This table gathers the density of states near the Fermi level and electron mean free path at 300 K of 17 crystals that contain nickel, all computed at the r2SCAN level with the unnamed code.

```
crystal      structure  DOS within 0.2 eV of the Fermi level (states/eV per atom)  electron mean free path at 300 K (nm)
Ti2NiMo         P4/mmm                                                      0.887                                   3.69
ZrInNi4          F-43m                                                      0.829                                   4.04
ZrAlNi2       P6_3/mmc                                                      0.668                                   4.96
Hf2Al3Ni          R-3m                                                      0.726                                   5.40
ZrNiGe2         P4/nmm                                                      0.610                                   5.69
NiTe2        CdI2 type                                                      0.518                                   6.39
SrNiGe3           I4mm                                                      0.326                                   8.23
NbAl5Ni4        P4/mmm                                                      0.372                                  12.27
InNiSb    half-Heusler                                                      0.338                                  13.29
Al3CoNi2         P-3m1                                                      0.644                                  15.49
Al2NiAg        Heusler                                                      0.220                                  17.62
Al4Ni5Cu        P4/mmm                                                      0.447                                  17.84
Al2NiRu         P4/mmm                                                      0.330                                  17.96
Ni2Si           I4/mmm                                                      0.439                                  20.25
Al2NiCu        Heusler                                                      0.220                                  22.18
Al3NiRh2        P4/mmm                                                      0.395                                  24.20
ZnNi            P4/mmm                                                      0.281                                  27.81
```

Crystals with a longer electron mean free path at 300 K tend, on the whole, to have a lower density of states near the Fermi level. The trend fails for Al4Ni5Cu against SrNiGe3: Al4Ni5Cu leads in electron mean free path at 300 K (17.84 nm against 8.23 nm), but its density of states near the Fermi level is higher (0.447 states/eV per atom against 0.326 states/eV per atom). Separating out the 3 crystals that contain zirconium gives an average density of states near the Fermi level of 0.702 states/eV per atom for this group and 0.439 states/eV per atom for all others.